Ionisation energy, band gap and mean nearest-neighbour distance across films that contain selenium

For 7 films that contain selenium, ionisation energy, band gap and mean nearest-neighbour distance were calculated with PBEsol using VASP. The results are tabulated below.

```
crystal,crystal structure,film,ionisation energy (eV),band gap (eV),mean nearest-neighbour distance (Å)
Cd2SeS(11-20),R3m,6.3 Å,5.746,1.604,2.507
Hg2SeS(010),Cm,4.3 Å,5.534,1.458,2.478
Li2Ga2SeS3(11-20),–,"8 Å, Se at the surface",5.996,1.935,2.262
BaSeO3(100),P2_1/m,8.9 Å,5.071,3.927,1.903
Pb4Te2SeS(010),C2/m,4.4 Å,4.757,1.324,2.825
Zn5TeSeS3(010),Imm2,3.9 Å,5.114,1.812,2.300
Sn2Pb3Te3Se2(010),Imm2,9.4 Å,4.231,0.368,2.990
```

The largest band gap is found for BaSeO3(100) and the smallest band gap for Sn2Pb3Te3Se2(010), at 3.927 eV and 0.368 eV. In most cases, the mean nearest-neighbour distance decreases as the band gap increases. Against this tendency, Cd2SeS(11-20) has a larger band gap than Hg2SeS(010) (1.604 eV against 1.458 eV) and still a larger mean nearest-neighbour distance (2.507 Å against 2.478 Å). The 3 crystals that contain tellurium have a mean band gap of 1.168 eV, the others one of 2.231 eV.